Using GPAW with MS2, we computed the maximum atomic spin moment and gap between filled and empty levels of 6 point defects in crystals that contain aluminium. The results are listed in the table. Before these calculations, all structures had been relaxed with PBE.

```
crystal	crystal structure	defect	max. spin moment of an atom (μB)	gap between filled and empty levels (eV)
TaAlPb2O6	P4/mmm	O vacancy (next to 2 Ta), cell of 29 atoms	0.0	0.0
Al4PN3	Pm	Al vacancy (site 4 of 4), +1.5% biaxial strain in the (001) plane, cell of 31 atoms	0.2	0.1
GaAlAs2	Cm	Al vacancy (site 3 of 3), cell of 23 atoms	0.1	0.0
Al4GaP5	I-4	Al vacancy, cell of 29 atoms	0.2	0.5
Mg2NbAlO6	R3	25% Au	0.5	0.0
Al3Ga2As2P3	Imm2	P interstitial, cell of 31 atoms	0.1	0.2
```

The 3 crystals that contain phosphorus had a mean gap between filled and empty levels of 0.3 eV, while the mean for the remaining crystals was 0.0 eV. The maximum atomic spin moment and the gap between filled and empty levels did not appear to be related in any clear way.